**Table of volume per atom, formation energy and density for crystals of space group Amm2**

The following table holds calculated volume per atom, formation energy and density for 13 crystals of space group Amm2. The calculations used PET-OMat-S and were run in UPET. The mean atomic mass is not a result of the calculations but follows directly from the formula.

<table>
<tr><th>crystal</th><th>volume per atom (Å³)</th><th>formation energy (eV/atom)</th><th>density (g/cm³)</th><th>mean atomic mass (u)</th></tr>
<tr><td>CsPbCl3</td><td>36.8</td><td>-1.710</td><td>4.03</td><td>89</td></tr>
<tr><td>TiCoSi4</td><td>13.2</td><td>-0.294</td><td>4.61</td><td>37</td></tr>
<tr><td>ZrCoSi4</td><td>14.3</td><td>-0.326</td><td>5.09</td><td>44</td></tr>
<tr><td>Nb2Si2Ge3C</td><td>19.0</td><td>0.451</td><td>5.16</td><td>59</td></tr>
<tr><td>Sr2Zr2Bi3Cl3</td><td>32.9</td><td>-1.067</td><td>5.50</td><td>109</td></tr>
<tr><td>Mn5NiGeSn</td><td>13.2</td><td>0.002</td><td>8.28</td><td>66</td></tr>
<tr><td>AuBiS2</td><td>22.3</td><td>-0.040</td><td>8.75</td><td>118</td></tr>
<tr><td>NiPd5Si2Ge</td><td>14.3</td><td>-0.589</td><td>9.30</td><td>80</td></tr>
<tr><td>TiTaNbCo9</td><td>11.8</td><td>-0.220</td><td>9.95</td><td>71</td></tr>
<tr><td>Pd5RuGe3</td><td>15.4</td><td>-0.422</td><td>10.21</td><td>95</td></tr>
<tr><td>Fe3Ni5Pt4</td><td>12.9</td><td>-0.176</td><td>13.36</td><td>103</td></tr>
<tr><td>ZrNbIr2</td><td>17.5</td><td>-0.674</td><td>13.47</td><td>142</td></tr>
<tr><td>Pd2Pt4Si3</td><td>14.7</td><td>-0.646</td><td>13.55</td><td>120</td></tr>
</table>

Crystals with a higher density tend to have a higher mean atomic mass as well, though not without exception. Compare TiTaNbCo9 and Sr2Zr2Bi3Cl3: the first has the higher density, 9.95 g/cm³ against 5.50 g/cm³, but its mean atomic mass is lower, 71 u against 109 u. That Sr2Zr2Bi3Cl3 is less dense than TiTaNbCo9 although its atoms are heavier is explained by the space they occupy. Each atom of Sr2Zr2Bi3Cl3 takes 32.9 Å³, each atom of TiTaNbCo9 only 11.8 Å³.